This table brings together 13 crystals of space group I4/mmm that contain silicon and reports their formation energy, Young's modulus, elastic constant C11 and elastic constant C12, which we compute with PBEsol in the unnamed plane-wave code.

```
crystal	formation energy (eV/atom)	Young's modulus (GPa)	C11 (GPa)	C12 (GPa)
YPd2Si2	-1.0195	155.1	213.39	75
Co2Ni3Si10	-0.5331	203.6	295.71	86
ThCo2Si2	-0.8556	213.7	260.55	90
ZrCu2Si2	-0.5458	195.8	242.37	106
MoSi2	-0.6052	443.7	416.52	121
ZrCo2Si2	-0.8909	298.0	332.08	132
NiIr2Si6	-0.5407	111.1	236.90	136
Na2La2Si3O10	-2.8158	226.4	294.50	140
NiRu2Si6	-0.3890	107.6	197.76	153
VCo2Si2	-0.3990	216.3	289.46	156
ThRu2Si2	-0.9607	237.5	292.70	162
W3Si4	-0.3941	452.0	412.14	164
HfRu2Si2	-0.7597	221.2	313.07	167
```

Of all entries, NiRu2Si6 shows the highest formation energy (−0.3890 eV/atom), while Na2La2Si3O10 shows the lowest (−2.8158 eV/atom). Across the table, the formation energy and the elastic constant C12 appear unrelated. Co2Ni3Si10 and NiIr2Si6 have nearly the same formation energy, −0.5331 eV/atom and −0.5407 eV/atom, but their elastic constant C12 differs clearly: 86 GPa against 136 GPa.